# Results for crystals that contain indium: elastic constant C13, elastic constant C33 and Poisson's ratio

The table lists the elastic constant C13, elastic constant C33 and Poisson's ratio of 13 crystals that contain indium, calculated with PET-OMat-S in UPET.

| crystal | structure | C13 (GPa) | C33 (GPa) | Poisson's ratio |
|---|---|---|---|---|
| Ga4In4Bi3SbAs4 | R3m | 18.28 | 85 | 0.261 |
| GaInAs2 | P3m1 | 21.77 | 111 | 0.257 |
| LiCe2ZnIn2 | P-6m2 | 26.89 | 78 | 0.249 |
| In6AsP5 | P3m1 | 27.19 | 115 | 0.270 |
| AlIn6As2P5 | R3m | 30.75 | 113 | 0.275 |
| In2TlP3 | I-4m2 | 42.01 | 76 | 0.280 |
| ScInCu | P6_3/mmc | 43.36 | 108 | 0.294 |
| Y2Sc2InN5 | R-3m | 79.25 | 332 | 0.235 |
| Y3Al2InN6 | P31m | 97.70 | 169 | 0.336 |
| ScGaIn2O6 | P-6m2 | 101.31 | 241 | 0.319 |
| Sc3Al2InN6 | P31m | 111.64 | 168 | 0.315 |
| Sc5In2N7 | I-4m2 | 112.86 | 161 | 0.344 |
| InNi2Au | P4/mmm | 122.65 | 174 | 0.329 |

A higher elastic constant C13 mostly goes with a higher Poisson's ratio. Y2Sc2InN5 has a higher elastic constant C13 than In6AsP5, 79.25 GPa against 27.19 GPa, but a lower Poisson's ratio, 0.235 against 0.270. This runs against the trend. Sc5In2N7 marks the upper end of the Poisson's ratio range with 0.344, and Y2Sc2InN5 the lower end with 0.235.